The change in volume per atom and distance to the site's neighbours given here for 18 silicon-doped crystals that contain oxygen are results of PET-OMat-S calculations run in UPET 0.3.1.

```
crystal    crystal structure                                                             defect  change in volume (%)  mean distance to neighbours (Å)
LiBO2                  I-42d                                         Si-doped, cell of 32 atoms                   3.3                           1.6449
BPO4                     I-4                                         Si-doped, cell of 48 atoms                   2.9                           1.6252
InBO3                   R-3c                                         Si-doped, cell of 40 atoms                   1.8                           1.5898
GePbB2O6                 R-3                                         Si-doped, cell of 40 atoms                   1.8                           1.6794
ScBO3                   R-3c                                         Si-doped, cell of 40 atoms                   0.9                           1.6031
AlGaIn2O6              P-6m2                                         Si-doped, cell of 40 atoms                   0.0                           1.7817
ScAl2GaO6                 R3                                         Si-doped, cell of 40 atoms                  -0.9                           1.8474
Cu2GeO4             I4_1/amd                                         Si-doped, cell of 28 atoms                  -1.0                           1.6624
Li2GeO3               Cmc2_1                                         Si-doped, cell of 36 atoms                  -1.3                           1.6653
GaFeO3                   R32                                         Si-doped, cell of 40 atoms                  -1.4                           1.8474
Zn3AlGaO6                R3m                                         Si-doped, cell of 44 atoms                  -1.4                           1.7472
ScAlGa2O6                 R3                                         Si-doped, cell of 40 atoms                  -1.5                           1.8501
ZnGeO3                   R3c                                         Si-doped, cell of 40 atoms                  -1.6                           1.8521
CaGe2O5                 Pbam                                         Si-doped, cell of 32 atoms                  -1.6                           1.7715
HfO2                P4_2/nmc  Si-doped, −3% biaxial strain in the (001) plane, cell of 24 atoms                  -1.8                           1.6952
HfGeO4                  Cmmm                                         Si-doped, cell of 24 atoms                  -2.1                           1.8559
AlInO3                   R32                                         Si-doped, cell of 40 atoms                  -2.3                           1.8683
BaSb2O6                P-31m                                         Si-doped, cell of 27 atoms                  -3.7                           1.8317
```

The values of change in volume per atom span from 3.3 % for Si-doped LiBO2 down to -3.7 % for Si-doped BaSb2O6. Crystals with a larger distance to the site's neighbours tend to have a smaller change in volume per atom. An exception appears when Si-doped ScAl2GaO6 is compared with Si-doped HfO2. With a distance to the site's neighbours of 1.8474 Å against 1.6952 Å, Si-doped ScAl2GaO6 has the larger distance to the site's neighbours, while its change in volume per atom (-0.9 %) is larger than that of Si-doped HfO2 (-1.8 %). The tendency likewise fails for Si-doped ZnGeO3 and Si-doped BaSb2O6. With 1.8521 Å, Si-doped ZnGeO3 exceeds Si-doped BaSb2O6 (1.8317 Å) in distance to the site's neighbours, yet the change in volume per atom of Si-doped ZnGeO3 (-1.6 %) is larger than that of Si-doped BaSb2O6 (-3.7 %). The mean change in volume per atom is 2.1 % for the 5 crystals that contain boron and -1.6 % for the others.